For each of 6 sheets that contain sulfur, the table gives the in-plane Young's modulus, mean nearest-neighbour distance and band gap as calculated with PBEsol in CP2K 2026.2.

```
crystal     in-plane Young's modulus (N/m)  mean nearest-neighbour distance (Å)  band gap (eV)
TaS2                                   104                                 2.46            0.0
VS2                                    101                                 2.33            0.0
NbS2                                    94                                 2.47            0.0
Sb2S3                                   76                                 2.73            0.7
Al6Te3Se2S                              64                                 2.52            1.3
PtS2                                    87                                 2.38            1.8
```

Where the in-plane Young's modulus is higher, the band gap is mostly smaller. PtS2 does not follow this: its in-plane Young's modulus is higher than that of Sb2S3 (87 N/m against 76 N/m), yet its band gap is larger (1.8 eV against 0.7 eV).